## Crystals of space group P4/mmm that contain germanium: basal-plane Drude plasma energy, product of resistivity and mean free path, Fermi velocity and elastic constant C33

This page gathers basal-plane Drude plasma energy, product of resistivity and mean free path, Fermi velocity and elastic constant C33 for 10 crystals of space group P4/mmm that contain germanium. None of these numbers are measured. They come from PBEsol calculations run in the unnamed plane-wave code.

```
crystal	basal-plane Drude plasma energy (eV)	resistivity × mean free path (×10⁻¹⁶ Ω m²)	mean Fermi velocity (×10⁵ m/s)	C33 (GPa)
HfTiGe2	2.48	33.576	3.53	286
ZrHfSiGe	2.60	36.185	4.07	296
TiVGe2	2.99	13.226	2.47	301
ZrVGe2	3.00	15.611	2.54	286
HfVGe2	3.14	14.289	2.52	285
HfRu2Ge	3.77	26.817	2.68	398
TiRu2Ge	3.98	22.201	3.34	421
HfNbGe2	4.08	12.884	4.03	338
ZrTaGe2	4.24	13.847	4.58	355
Ru2SiGe	6.14	15.314	8.61	465
```

On the whole, a higher elastic constant C33 goes with a higher basal-plane Drude plasma energy in this table. Expect some exceptions. The tendency does not hold for ZrHfSiGe and HfVGe2. The elastic constant C33 of ZrHfSiGe is 296 GPa and that of HfVGe2 is 285 GPa, but the basal-plane Drude plasma energy of ZrHfSiGe (2.60 eV) is lower than that of HfVGe2 (3.14 eV).

Replacing one element by the next heavier member of its group lowers the elastic constant C33 at each step: TiVGe2 301 GPa, ZrVGe2 286 GPa, HfVGe2 285 GPa. Ru2SiGe comes out on top in elastic constant C33, at 465 GPa, while HfVGe2 sits at the bottom with 285 GPa. Taking only the 3 crystals that contain ruthenium, the mean elastic constant C33 comes to 428 GPa. The rest of the table gives 307 GPa.